Crystals that contain niobium and their calculated density, volume per atom, formation energy and density of states near the Fermi level

The table below lists the density, volume per atom, formation energy and density of states near the Fermi level of 13 crystals that contain niobium, all of which were calculated with PBEsol in VASP.

\begin{tabular}{lrrrr}
\hline
crystal & density (g/cm³) & volume per atom (Å³) & formation energy (eV/atom) & DOS within 0.2 eV of the Fermi level (states/eV per atom) \\
\hline
TiNbSi4 (F222) & 4.969 & 14.10 & -0.6680 & 0.3 \\
ZrNbH4 (R-3m) & 6.271 & 8.30 & -0.4905 & 0.3 \\
TiNbAl3Ni3 (R3m) & 6.135 & 13.46 & -0.4506 & 0.3 \\
Ta3NbSi4 (Pmmm) & 10.048 & 15.45 & -0.3312 & 0.4 \\
Nb5CN4 (R-3m) & 8.334 & 10.61 & -1.1072 & 0.4 \\
Nb3NiSi4 (Pm) & 6.471 & 14.43 & -0.5068 & 0.5 \\
Ti2TaNbSi4 (Pmm2) & 6.744 & 14.83 & -0.4947 & 0.5 \\
NbNi6Mo (P-6m2) & 9.632 & 11.66 & -0.1926 & 0.7 \\
NbVSe4 (Cmmm) & 6.009 & 21.18 & -0.6162 & 0.7 \\
Ta2NbW3 (Cmm2) & 16.820 & 16.56 & -0.0289 & 0.7 \\
Nb4Cu3Ir (P4/mmm) & 10.603 & 14.77 & -0.0930 & 0.8 \\
NbMo3 (Pm-3n) & 9.785 & 16.15 & 0.1262 & 0.8 \\
TiTaNb2Ru4 (Amm2) & 11.227 & 15.14 & -0.3557 & 0.9 \\
\hline
\end{tabular}

Among these crystals, Ta2NbW3 has the highest density, at 16.820 g/cm³, while TiNbSi4 has the lowest, at 4.969 g/cm³. The table suggests that a higher formation energy goes, more often than not, with a higher density. This tendency does not hold everywhere. TiNbAl3Ni3 has a higher formation energy than Nb5CN4 (-0.4506 eV/atom against -1.1072 eV/atom), yet its density of 6.135 g/cm³ is lower than the 8.334 g/cm³ of Nb5CN4. With a formation energy of 0.1262 eV/atom against -0.3557 eV/atom for TiTaNb2Ru4, NbMo3 too has the higher formation energy of its pair, and yet its density, at 9.785 g/cm³, is lower than the 11.227 g/cm³ found for TiTaNb2Ru4.